**Results for crystals of two elements: mean nearest-neighbour distance and formation energy**

For 13 crystals of two elements, mean nearest-neighbour distance and formation energy were calculated with LDA using ABINIT 10.8.3. The results are given below.

```
crystal	mean nearest-neighbour distance (Å)	formation energy (eV/atom)
TiO2 (P3_121)	1.792	-3.2257
VC (WC type)	2.077	-0.1779
In2O3 (R-3c)	2.107	-1.8760
VC (NiAs type)	2.079	-0.2866
Si5Ge (P3m1)	2.340	0.0057
ZrO2 (P2_1/c)	2.071	-3.8486
Al2O3 (C2/m)	1.770	-3.4259
HfPd2 (I4/mmm)	2.735	-0.8646
TaV3 (Fm-3m)	2.612	0.0423
Al2O3 (Cmcm)	1.852	-3.2071
VH (rock salt)	1.934	-0.3124
NbAl (Cmmm)	2.779	-0.2983
Al2O3 (R-3c)	1.840	-3.4749
```

The largest mean nearest-neighbour distance in the table belongs to NbAl (2.779 Å), the smallest to Al2O3 (C2/m) (1.770 Å). The data show a tendency for formation energy to increase with mean nearest-neighbour distance: entries with a larger mean nearest-neighbour distance mostly have a higher formation energy. HfPd2 and VC (WC type) do not follow this tendency. HfPd2 has the larger mean nearest-neighbour distance (2.735 Å against 2.077 Å), but its formation energy is lower (−0.8646 eV/atom against −0.1779 eV/atom).